Calculations with PBE in the unnamed plane-wave code provided the band gap, density of states near the Fermi level and mean nearest-neighbour distance of 7 films with (11-20) faces that contain antimony, which are summarized in the table below.

| crystal | crystal structure | film | band gap (eV) | DOS within 0.2 eV of the Fermi level (states/eV per atom) | mean nearest-neighbour distance (Å) |
|---|---|---|---|---|---|
| Sb(11-20) | R-3m | 4.4 Å | 0.0 | 0.305 | 2.8928 |
| HfTiSbP(11-20) | P6_3mc | 9.3 Å | 0.0 | 0.542 | 2.5095 |
| NaCu4Sb2(11-20) | R-3m | 8.6 Å | 0.0 | 0.421 | 2.6315 |
| InCu2Sb(11-20) | P-6m2 | 10.5 Å | 0.0 | 0.434 | 2.6054 |
| ZnSiSb2(11-20) | R3m | 6.4 Å | 0.0 | 0.561 | 2.5774 |
| In2SbP(11-20) | R-3m | 4.0 Å | 0.0 | 0.286 | 2.6373 |
| AlBSb2(11-20) | R3m | 6.1 Å | 0.0 | 0.259 | 2.2618 |

The largest mean nearest-neighbour distance in the table belongs to Sb(11-20), at 2.8928 Å, and the smallest to AlBSb2(11-20), at 2.2618 Å. Comparing the density of states near the Fermi level with the mean nearest-neighbour distance across the table reveals no consistent pattern.